This entry collects 6 crystals that contain oxygen. For each one I list the elastic constant C33, transverse speed of sound, shear modulus and elastic constant C13, calculated in the unnamed code at the r2SCAN level.

| crystal | structure | C33 (GPa) | transverse speed of sound (km/s) | shear modulus (GPa) | C13 (GPa) |
|---|---|---|---|---|---|
| CdO | wurtzite | 92.50 | 1.530 | 15.36 | 94.0 |
| CdBiO3 | R3 | 128.72 | 2.126 | 38.46 | 77.8 |
| ZnO | wurtzite | 221.05 | 2.709 | 42.00 | 113.2 |
| Cd2BiSbO6 | R3 | 142.49 | 2.332 | 43.07 | 80.1 |
| Y2CuO4 | I4/mmm | 266.82 | 3.388 | 67.71 | 57.0 |
| SrTiO3 | R3m | 282.69 | 3.847 | 75.37 | 70.5 |

The shear modulus runs from 15.36 GPa for CdO up to 75.37 GPa for SrTiO3. As a rough rule, a higher shear modulus comes with a higher transverse speed of sound in these crystals. I note Cd2BiSbO6 as an exception. Against ZnO, it has the higher shear modulus (43.07 GPa against 42.00 GPa), while its transverse speed of sound is lower (2.332 km/s against 2.709 km/s). Averaged over the 3 crystals that contain cadmium, the shear modulus is 32.30 GPa. For the rest it is 61.69 GPa.